Formation energy, lattice parameter b, lattice parameter a and net spin moment per atom of crystals of space group Pm

Below are the formation energy, lattice parameter b, lattice parameter a and net spin moment per atom of 10 crystals of space group Pm. Each value comes from an LDA calculation carried out in VASP 6.6.1. Whether each of these crystals can be made is not something these calculations can decide, and some of them have so far existed only on paper.

| crystal | formation energy (eV/atom) | b (Å) | a (Å) | net moment per atom (μB) |
|---|---|---|---|---|
| Mn3Re3Sn2 | 0.265 | 4.146 | 5.2585 | 0.40 |
| Co5AgSn2 | 0.130 | 4.220 | 4.5869 | 0.55 |
| MnCdSb2S2 | -0.249 | 3.609 | 5.3524 | 0.33 |
| Mn4CoIr3Si4 | -0.398 | 3.741 | 5.7205 | 0.96 |
| Mn4Co3IrSi4 | -0.417 | 3.615 | 5.5677 | 0.83 |
| MnFe2NiB4 | -0.472 | 2.941 | 3.9543 | 0.35 |
| Fe2CoNiB4 | -0.487 | 3.005 | 3.8794 | 0.11 |
| MgZn2CuO4 | -1.732 | 3.199 | 5.0866 | 0.10 |
| Mg2Zn4CdCuO8 | -1.812 | 3.244 | 5.2166 | 0.06 |
| TaNbV2O8 | -2.916 | 2.939 | 4.6404 | 0.27 |

Of the crystals in the table, Mn4CoIr3Si4 has the largest net spin moment per atom, at 0.96 μB, while Mg2Zn4CdCuO8 has the smallest, at 0.06 μB. On the whole, the formation energy is higher where the net spin moment per atom is larger, although the rule is not strict.

One exception is Mn4CoIr3Si4, which has a larger net spin moment per atom than Mn3Re3Sn2 (0.96 μB against 0.40 μB) but a lower formation energy (-0.398 eV/atom against 0.265 eV/atom). The comparison of Mn4Co3IrSi4 and MnCdSb2S2 gives one more exception, because Mn4Co3IrSi4 has the larger net spin moment per atom (0.83 μB against 0.33 μB) and still a formation energy that is lower, namely -0.417 eV/atom for Mn4Co3IrSi4 compared with -0.249 eV/atom for MnCdSb2S2. Averaged over the 3 crystals that contain oxygen, the net spin moment per atom comes to 0.14 μB. For the remaining crystals the mean is 0.50 μB.